For 6 crystals that contain copper we computed the net spin moment per atom and mean nearest-neighbour distance with r2SCAN in VASP, and the results are collected in the table.

```
crystal              net moment per atom (μB)  mean nearest-neighbour distance (Å)
Sr2CuSO6 (I4/m)                          0.10                                 1.90
HfIn2Cu2SnO8 (Imm2)                      0.02                                 2.04
Sr2CuWO6 (Fm-3m)                         0.10                                 2.11
CoCu3 (Fm-3m)                            0.48                                 2.47
CoNiCuPd (Pmm2)                          0.71                                 2.49
Ti2AlCu (P4/mmm)                         0.44                                 2.73
```

There is a tendency in the table: a larger net spin moment per atom mostly comes with a larger mean nearest-neighbour distance. The tendency does not hold for Sr2CuSO6 and HfIn2Cu2SnO8. The net spin moment per atom of Sr2CuSO6 is larger, 0.10 μB compared with 0.02 μB, but its mean nearest-neighbour distance, 1.90 Å, is smaller than that of HfIn2Cu2SnO8, 2.04 Å. Among these crystals, Sr2CuSO6 has the smallest mean nearest-neighbour distance, 1.90 Å, while Ti2AlCu has the largest mean nearest-neighbour distance, 2.73 Å.